The table lists the volume per atom, shear modulus and Poisson's ratio of 14 crystals that contain molybdenum, all calculated with PET-OMat-S in UPET.

\begin{tabular}{lrrr}
\hline
crystal & volume per atom (Å³) & shear modulus (GPa) & Poisson's ratio \\
\hline
W5Mo3N8 (C2/m) & 10.2 & 205 & 0.2698 \\
WMoSi2Ge2 (Cm) & 14.5 & 137 & 0.1969 \\
ZrHfTi3MoN6 (Cm) & 10.5 & 132 & 0.2789 \\
WMo2Si6 (C222) & 13.6 & 132 & 0.2329 \\
CrMo3N2 (C2/m) & 11.6 & 119 & 0.3029 \\
TiWMoC2 (R3m) & 11.8 & 117 & 0.2835 \\
AlRhRuMo (P4mm) & 14.2 & 111 & 0.2896 \\
TaCo4Ni2Mo (Amm2) & 11.8 & 110 & 0.2927 \\
CoNiMo2 (Pmmm) & 13.0 & 103 & 0.3118 \\
MoSi3C4 (P-43m) & 11.2 & 101 & 0.2779 \\
NbWMo2 (P2/m) & 16.4 & 96 & 0.3250 \\
NbCo2Mo (Cmmm) & 13.5 & 75 & 0.3459 \\
WMoGe (R3m) & 16.0 & 63 & 0.3264 \\
TiMo3N4 (Pm-3m) & 10.0 & 63 & 0.3893 \\
\hline
\end{tabular}

As the shear modulus grows, the Poisson's ratio tends to fall, though not in every case. An exception appears between CrMo3N2 (shear modulus 119 GPa, Poisson's ratio 0.3029) and MoSi3C4 (shear modulus 101 GPa, Poisson's ratio 0.2779). The shear modulus is higher for CrMo3N2, but its Poisson's ratio is higher.

TiMo3N4 reaches the highest Poisson's ratio in the table (0.3893), while WMoSi2Ge2 has the lowest (0.1969). Among the 3 crystals that contain silicon, the Poisson's ratio averages 0.2359. Outside this group the average is 0.3105.